**Calculated minimum direct gap and density of crystals of space group Imm2 that contain selenium**

The table below lists the minimum direct gap and density of 10 crystals of space group Imm2 that contain selenium, calculated with PBEsol in VASP.

```
crystal     minimum direct gap (eV)  density (g/cm³)
Al2Se2S                        2.09             3.43
MgZn2SeS2                      2.00             3.87
Ga2Se2S                        1.31             4.66
MgZn2Te2Se                     1.16             4.92
In2Se2S                        0.69             5.04
Cd3SeS2                        0.76             5.13
Zn2CdSe3                       0.86             5.48
Zn5Te4Se                       1.03             5.68
Mg2Hg3Se5                      0.22             6.24
Hg3Pb2SeS4                     0.53             6.88
```

In general, a larger minimum direct gap is accompanied by a lower density. Not all crystals follow this pattern. The minimum direct gap is larger for Zn5Te4Se (1.03 eV) than for In2Se2S (0.69 eV), whereas the density of Zn5Te4Se (5.68 g/cm³) is higher than that of In2Se2S (5.04 g/cm³).

Of all entries, Al2Se2S shows the largest minimum direct gap, 2.09 eV, and Mg2Hg3Se5 the smallest, 0.22 eV. In the series Al2Se2S 2.09 eV, Ga2Se2S 1.31 eV, In2Se2S 0.69 eV, the minimum direct gap decreases consistently as one element moves down its group.